Take 12 crystals of space group Amm2 that contain phosphorus. Their density, band gap and mean nearest-neighbour distance were worked out with r2SCAN in VASP 6.6.1, and that is what the table shows. Keep in mind that the mean atomic mass is fixed by the formula and isn't calculated.

```
crystal     mean atomic mass (u)  density (g/cm³)  band gap (eV)  mean nearest-neighbour distance (Å)
Al3B3PN5                   17.87             2.71          0.000                               1.6171
MgSiP2O8                   20.19             3.32          4.353                               1.5807
Al2B2AsP3                  30.43             3.08          0.790                               2.1324
GeP2H5CI3                  44.36             2.89          1.073                               1.7841
PbP2H5CI3                  55.57             3.66          1.093                               1.8941
Ga4SbP3                    61.70             4.61          0.438                               2.3951
Al8Sb6AsP                  65.77             3.99          1.037                               2.5478
AlIn3As2P2                 72.90             4.73          1.034                               2.5016
Ga2In2SbP3                 72.97             4.84          0.156                               2.4690
Li6SbPTe8                  75.95             4.28          0.000                               2.7008
TaNb2WP4                   84.31             9.03          0.000                               2.4963
In8As5P3                   86.63             5.25          0.396                               2.5921
```

There is a tendency here: where the mean atomic mass is higher, the mean nearest-neighbour distance is usually larger too. An exception is Ga2In2SbP3: its mean atomic mass is higher than that of Al8Sb6AsP (72.97 u against 65.77 u), yet its mean nearest-neighbour distance is smaller (2.4690 Å against 2.5478 Å). Of all the crystals here, the mean nearest-neighbour distance is largest for Li6SbPTe8 (2.7008 Å) and smallest for MgSiP2O8 (1.5807 Å).